For 11 point defects in crystals that contain silicon, the maximum gap near the Fermi level, change in volume per atom and distance to the site's neighbours were calculated with PBEsol using GPAW and are given below.

| crystal | crystal structure | defect | max. gap near the Fermi level (eV) | change in volume (%) | mean distance to neighbours (Å) |
|---|---|---|---|---|---|
| Si5Ge3 | Pmm2 | Sb-doped, cell of 32 atoms | 0.328 | 1.09 | 2.593 |
| SiGe2 | I-4m2 | 5% Sb | 0.441 | 1.65 | 2.591 |
| SiGe | zinc blende | 3.7% Ga | 0.397 | 0.26 | 2.425 |
| Si7Ge | I-42m | P-doped, cell of 32 atoms | 0.345 | -0.86 | 2.341 |
| Si3Ge | P-4m2 | P-doped, cell of 32 atoms | 0.276 | -1.21 | 2.338 |
| TiSiC2 | P3m1 | 11.1% Bi | 0.823 | 3.10 | 2.197 |
| Si3Ge3N8 | R3 | In-doped, cell of 28 atoms | 2.287 | 4.26 | 2.088 |
| SiC | P6_3mc | 12.5% Ga | 0.385 | 2.65 | 2.027 |
| Si3GeO8 | Cmmm | F-doped, cell of 24 atoms | 2.673 | 3.41 | 2.002 |
| Si | P6_3/mmc | 2.78% N, −1.5% biaxial strain in the (0001) plane | 0.207 | -1.83 | 1.990 |
| TiSi2O6 | C222 | Hf-doped, cell of 36 atoms | 4.231 | 1.80 | 1.937 |

The maximum gap near the Fermi level ranges from 0.207 eV for Si with 2.78% N to 4.231 eV for Hf-doped TiSi2O6. In most cases, the maximum gap near the Fermi level is larger where the change in volume per atom is larger. An exception is formed by TiSiC2 with 11.1% Bi and Hf-doped TiSi2O6: TiSiC2 with 11.1% Bi has the larger change in volume per atom (3.10 % against 1.80 %), yet its maximum gap near the Fermi level is smaller (0.823 eV against 4.231 eV).